The 16 crystals of two elements below are listed with their density of states near the Fermi level, mean nearest-neighbour distance and density, computed by PBEsol in VASP 6.6.1. The mean atomic mass is not a calculated result. It follows from the chemical formula.

| crystal | structure | DOS within 0.2 eV of the Fermi level (states/eV per atom) | mean nearest-neighbour distance (Å) | density (g/cm³) | mean atomic mass (u) |
|---|---|---|---|---|---|
| PtIr7 | Cmmm | 0.984 | 2.70 | 22.532 | 193 |
| Au3Sn | P6_3/mmc | 0.300 | 2.85 | 15.781 | 177 |
| AuPd2 | Immm | 1.323 | 2.78 | 14.800 | 137 |
| PtRh7 | Fmm2 | 1.687 | 2.68 | 13.832 | 114 |
| AuPd | NiAs type | 1.076 | 2.66 | 13.556 | 152 |
| TaMo3 | Cu3Au type | 1.521 | 2.84 | 12.011 | 117 |
| HfC | P6_3/mmc | 0.086 | 2.20 | 10.925 | 95 |
| CoCu | Amm2 | 0.824 | 2.43 | 9.358 | 61 |
| FeCo | Cmme | 1.127 | 2.41 | 8.781 | 57 |
| FeCo | P2/c | 1.007 | 2.41 | 8.772 | 57 |
| Fe2Ni | cubic Laves | 0.867 | 2.41 | 8.492 | 57 |
| ZrSe | rock salt | 0.775 | 2.71 | 7.112 | 85 |
| Zn4Ni | I4/mmm | 0.405 | 2.39 | 6.723 | 64 |
| Al4Ru3 | Cm | 0.558 | 2.50 | 6.708 | 59 |
| Mn3C4 | Immm | 0.680 | 1.73 | 6.673 | 30 |
| Cd3P2 | Pn-3m | 0.115 | 2.66 | 5.704 | 80 |

A higher mean atomic mass mostly goes with a larger mean nearest-neighbour distance in these crystals. The trend does not hold for HfC relative to Al4Ru3: mean atomic mass 95 u against 59 u, mean nearest-neighbour distance 2.20 Å against 2.50 Å. The crystal with the higher mean atomic mass thus has the smaller mean nearest-neighbour distance. Au3Sn has the largest mean nearest-neighbour distance in the table, 2.85 Å. The smallest is that of Mn3C4, 1.73 Å.